The table below gives the minimum direct gaps of 7 crystals that contain yttrium, calculated with HSE06@PBE in GPAW. Keep in mind that the structures were not relaxed with the same method: the relaxation was done with PBE. Unlike the other columns, the mean atomic mass needs no calculation, since the formula alone fixes it.

```
crystal    structure  mean atomic mass (u)  minimum direct gap (eV)
YF3            Fm-3m                  36.5                     8.60
La2YAl3O9       Cmmm                  39.4                     5.26
Y6TeO12          R-3                  44.9                     4.40
Y2Mg3As4       P-43m                  61.2                     2.38
KYTaBiO6        P4mm                  61.4                     3.56
YGaAs2          P3m1                  77.1                     0.82
YInPb2Te5       P2_1                 139.6                     1.71
```

A larger minimum direct gap usually goes with a lower mean atomic mass in this table. This is a tendency, and it has exceptions. A counterexample is KYTaBiO6, which has a larger minimum direct gap than Y2Mg3As4 (3.56 eV against 2.38 eV) and still a mean atomic mass that is higher (61.4 u against 61.2 u).